Each row is one of 16 manganese-doped crystals. The columns give the density of states near the Fermi level, distance to the site's neighbours, change in volume per atom and substitution energy. These are calculated values, obtained with PBEsol in VASP.

| crystal | crystal structure | defect | DOS within 0.4 eV of the Fermi level (states/eV per atom) | mean distance to neighbours (Å) | change in volume (%) | substitution energy (eV) |
|---|---|---|---|---|---|---|
| TiCrN2 | P4/mmm | Mn-doped, cell of 32 atoms | 0.5 | 2.08 | −0.092 | 0.3 |
| CoNi3Si8 | Cmmm | Mn-doped, cell of 24 atoms | 0.3 | 2.29 | 0.008 | 0.3 |
| RuReB4 | P-6m2 | Mn-doped, cell of 24 atoms | 0.2 | 2.16 | −1.551 | −0.2 |
| LaCoCuSi2 | I-4m2 | Mn-doped, cell of 25 atoms | 0.7 | 2.45 | 1.028 | 0.5 |
| Ti4Nb3Al9 | P4/mmm | Mn-doped, cell of 32 atoms | 0.6 | 2.78 | −0.882 | 0.6 |
| Al6Co | I4/mmm | Mn-doped, cell of 35 atoms | 0.5 | 2.45 | 0.658 | 0.8 |
| Al6Cu2Ru | P-3m1 | Mn-doped, cell of 36 atoms | 0.4 | 2.49 | 0.306 | 1.0 |
| CoWSi4 | P4/mmm | Mn-doped, cell of 24 atoms | 0.2 | 2.32 | −0.018 | 0.6 |
| FePd | R-3m | Mn-doped, cell of 32 atoms | 0.9 | 2.69 | 0.497 | 0.1 |
| Co3Mo | P6_3/mmc | Mn-doped, cell of 24 atoms | 1.1 | 2.48 | −1.295 | 0.9 |
| TlNi2S2 | I4/mmm | Mn-doped, cell of 25 atoms | 0.9 | 2.18 | 0.482 | −0.6 |
| CoNiSi4 | P4/mmm | Mn-doped, cell of 24 atoms | 0.3 | 2.30 | 0.698 | 1.1 |
| TiCrP | P-62m | Mn-doped, cell of 27 atoms | 0.5 | 2.61 | −0.375 | −0.4 |
| HfTa2C3 | I4/mmm | Mn-doped, cell of 30 atoms | 0.3 | 2.18 | −2.042 | 3.4 |
| Ti2NbMoSi4 | Pmm2 | Mn-doped, cell of 32 atoms | 0.6 | 2.61 | −0.655 | 0.9 |
| Fe2As | P4/nmm | Mn-doped, cell of 24 atoms | 1.0 | 2.50 | 0.160 | 0.1 |

Mn-doped HfTa2C3 has the highest substitution energy in the table, 3.4 eV. Mn-doped TlNi2S2 has the lowest substitution energy, −0.6 eV. The substitution energy does not follow the density of states near the Fermi level in any clear way in these data. Each defect is neutral. The reference for added or removed atoms is the pure element.